Elastic constant C11 and formation energy: results for crystals of space group P-43m

For 16 crystals of space group P-43m, elastic constant C11 and formation energy were calculated with PET-OMAD-S using UPET. The results are listed below.

```
crystal     C11 (GPa)  formation energy (eV/atom)
SnC7              458                      1.2786
Ge3C5             415                      0.6489
Si7Sn             118                      0.0693
Mg3Cu3As4          84                     -0.1254
Cu3PSe4            96                     -0.1273
TaCu3Te4           57                     -0.1968
Ga4SbAs3           92                     -0.2452
Al4As3P           104                     -0.4616
NaLiZn3Te4         49                     -0.5157
Li3VTe4            17                     -0.5411
CaLi3GaTe4         54                     -0.7282
Li3NbS4            29                     -1.1232
Rb4TiSe4           30                     -1.1639
K4TiSe4            34                     -1.1714
Ca4SiIBr3          46                     -1.2265
Na3LiCl4           21                     -1.7587
```

Elastic constant C11 generally follows formation energy: crystals whose formation energy is higher mostly have a higher elastic constant C11. Li3VTe4 and Ca4SiIBr3 run against this tendency. Li3VTe4 has the higher formation energy, -0.5411 eV/atom against -1.2265 eV/atom, yet its elastic constant C11 is lower: 17 GPa against 46 GPa.